Values of effective hole mass, effective electron mass and band gap in a set of crystals of three elements

The table lists the effective hole mass, effective electron mass and band gap of 6 crystals of three elements, calculated with r2SCAN in VASP. The mean atomic mass was obtained from the formula of each crystal, not calculated.

| crystal | mean atomic mass (u) | hole mass (mₑ) | electron mass (mₑ) | band gap (eV) |
|---|---|---|---|---|
| Ca2AsF (P-3m1) | 44 | 0.4 | 0.178 | 0.37 |
| Ca4CI4 (I4/mmm) | 76 | 0.5 | 0.182 | 0.34 |
| NbTlPt (half-Heusler) | 164 | 0.2 | 0.185 | 0.88 |
| NbRuP (half-Heusler) | 75 | 0.6 | 0.284 | 0.46 |
| LiTaSe3 (R3c) | 85 | 0.6 | 0.467 | 0.99 |
| CsSnF3 (R3c) | 62 | 1.3 | 0.727 | 4.12 |

Crystals with a larger band gap tend to have a larger effective electron mass as well. Ca2AsF runs against this trend: its band gap is larger than that of Ca4CI4 (0.37 eV against 0.34 eV), yet its effective electron mass is smaller (0.178 mₑ against 0.182 mₑ).